The following table gives calculated values of minimum direct gap and in-plane Young's modulus for 13 single layers. All calculations used LDA and were run in CP2K 2026.2.

| crystal | minimum direct gap (eV) | in-plane Young's modulus (N/m) |
|---|---|---|
| AlBN2 | 4.1 | 154.49 |
| MgO | 3.8 | 125.53 |
| ZnO | 3.2 | 60.20 |
| AsTeCl | 2.1 | 46.73 |
| GaInSeS | 2.0 | 68.15 |
| AlTe | 1.9 | 23.52 |
| Sb | 1.8 | 35.91 |
| GeSn2S6 | 1.5 | 83.43 |
| ScSnSbS4 | 1.0 | 101.87 |
| ScSnSbSe4 | 0.8 | 95.30 |
| Ge2Sb2S5 | 0.6 | 151.29 |
| GeBi2Te3Se | 0.6 | 92.43 |
| ScSnSbTe4 | 0.5 | 82.34 |

Knowing the in-plane Young's modulus of a crystal in this table says little about its minimum direct gap. Averaged over the 5 crystals that contain antimony, the minimum direct gap is 0.9 eV, compared with 2.4 eV for the remaining crystals.